## Table: minimum direct gap and mean nearest-neighbour distance of crystals of three elements

We calculated minimum direct gap and mean nearest-neighbour distance for 8 crystals of three elements. The method was AM05 and the program was ABINIT 10.8.3. The results are collected in the table below. Unlike the other columns, the mean atomic mass was not computed. It is simply read off from the formula.

\begin{tabular}{lrrrr}
\hline
crystal & structure & minimum direct gap (eV) & mean nearest-neighbour distance (Å) & mean atomic mass (u) \\
\hline
Li2P2C & I4/mmm & 0.95 & 2.026 & 18 \\
Li2As2C & I4/mmm & 0.74 & 2.130 & 35 \\
Al3AsP2 & Imm2 & 1.53 & 2.386 & 36 \\
Ga2AsP & P-4m2 & 1.07 & 2.392 & 61 \\
KBaF3 & cubic perovskite & 4.51 & 2.528 & 47 \\
TaIrSi & half-Heusler & 1.38 & 2.550 & 134 \\
BaSrO2 & P4/mmm & 2.17 & 2.676 & 64 \\
K3ScCl6 & Fm-3m & 4.09 & 2.797 & 37 \\
\hline
\end{tabular}

The mean nearest-neighbour distance is largest for K3ScCl6 (2.797 Å) and smallest for Li2P2C (2.026 Å). The minimum direct gap and the mean nearest-neighbour distance tend to move together. A crystal with a larger minimum direct gap usually has a larger mean nearest-neighbour distance as well. KBaF3 and BaSrO2 go against this tendency. KBaF3 has the larger minimum direct gap of the two (4.51 eV and 2.17 eV), but its mean nearest-neighbour distance of 2.528 Å is smaller than that of BaSrO2, which is 2.676 Å.